The minimum direct gap and ionisation energy of films that contain fluorine from calculations

We use GPAW with PBE0@PBE to calculate the minimum direct gap and ionisation energy of 17 films that contain fluorine. The table shows the results. We first relax all structures with PBEsol and then carry out the calculations on them.

```
crystal          crystal structure    film  minimum direct gap (eV)  ionisation energy (eV)
BaLiTeF(100)                P4/nmm   4.5 Å                     3.65                    5.69
Al4N3F3(100)                    C2  12.2 Å                     3.71                    6.11
SnF2(001)                 P4_12_12  10.2 Å                     4.63                    6.60
LiSbBr2F2(100)              Pmn2_1   7.8 Å                     4.86                    7.73
Ba2HF3(11-20)                  R3m   8.7 Å                     4.90                    5.26
CdF2(110)                 fluorite   9.5 Å                     5.99                    9.40
RbSO2F(001)                 P2_1/m  13.6 Å                     6.49                    7.73
PbF2(010)                     Pnma   3.9 Å                     6.59                    8.28
Ca2PbF6(10-10)               P-3m1   6.8 Å                     7.17                    8.29
BaZnF4(110)                 Cmc2_1   8.0 Å                     7.74                    8.59
CaZnF4(010)                   Cmmm   7.1 Å                     8.10                   10.51
SrF2(110)                 fluorite  10.2 Å                     8.16                    8.64
BaCaF4(11-20)                 R-3m   4.1 Å                     8.49                    9.04
NaMgF3(100)                   Pnma  11.0 Å                     8.88                   10.34
CaLiAlF6(11-20)               P312  10.0 Å                     9.25                   10.71
K2SiF6(110)                  Fm-3m  11.5 Å                     9.76                   10.57
YF3(10-10)                   P-3m1   6.8 Å                    10.25                   11.13
```

Crystals with a higher ionisation energy tend to have a larger minimum direct gap as well. The trend breaks for CdF2(110) and Ca2PbF6(10-10). Although the ionisation energy of CdF2(110) is higher (9.40 eV, compared with 8.29 eV for Ca2PbF6(10-10)), the minimum direct gap of CdF2(110) is smaller (5.99 eV, compared with 7.17 eV). Al4N3F3(100) and Ba2HF3(11-20) also break the trend. The ionisation energy of Al4N3F3(100) is higher (6.11 eV versus 5.26 eV), yet Al4N3F3(100) has a smaller minimum direct gap, 3.71 eV against 4.90 eV. At 10.25 eV, the minimum direct gap of YF3(10-10) is the largest minimum direct gap in the table. The smallest minimum direct gap belongs to BaLiTeF(100), with 3.65 eV.